# Results on mean nearest-neighbour distance, maximum zone-centre phonon frequency without LO shift and minimum optical phonon frequency for crystals of space group I4/mmm

For 15 crystals of space group I4/mmm, the mean nearest-neighbour distance, maximum zone-centre phonon frequency without LO shift and minimum optical phonon frequency have been calculated with PBE, using CP2K. The results are collected in the table below.

| crystal | mean nearest-neighbour distance (Å) | max. phonon at Γ, no LO shift (cm⁻¹) | min. optical phonon at Γ (cm⁻¹) |
|---|---|---|---|
| GaPb4 | 3.3803 | 63 | -78.4 |
| ZrGa3 | 2.7727 | 248 | 112.8 |
| Ge3Se2S | 2.7558 | 168 | -121.5 |
| SrGa2Pd2 | 2.7329 | 211 | 85.1 |
| CoNi2Sn6 | 2.7291 | 176 | 57.7 |
| Ga3W | 2.7167 | 199 | 34.4 |
| ReGe2 | 2.7096 | 253 | 142.2 |
| NbSi2 | 2.6952 | 323 | 251.8 |
| CaPd2As2 | 2.6855 | 230 | 32.5 |
| Al2Cu | 2.6420 | 270 | 161.2 |
| LaPd2Si2 | 2.6288 | 359 | 101.9 |
| Re2Si | 2.5636 | 329 | 157.8 |
| Nb2Se5 | 2.4598 | 300 | -32.9 |
| Sr2TiO4 | 2.1334 | 537 | 86.2 |
| YC2 | 1.6813 | 1638 | 320.1 |

Of the crystals in the table, GaPb4 has the largest mean nearest-neighbour distance, at 3.3803 Å, and YC2 the smallest, at 1.6813 Å. The table shows a tendency for the mean nearest-neighbour distance to decrease as the maximum zone-centre phonon frequency without LO shift increases, though not without exceptions. ZrGa3 and CoNi2Sn6 form an exception: the higher maximum zone-centre phonon frequency without LO shift belongs to ZrGa3 (248 cm⁻¹, compared with 176 cm⁻¹), whereas its mean nearest-neighbour distance (2.7727 Å) is larger than that of CoNi2Sn6 (2.7291 Å). Any negative entry in the table of phonon frequencies should be read as an imaginary frequency. Such a value indicates that the structure, as given, is not stable.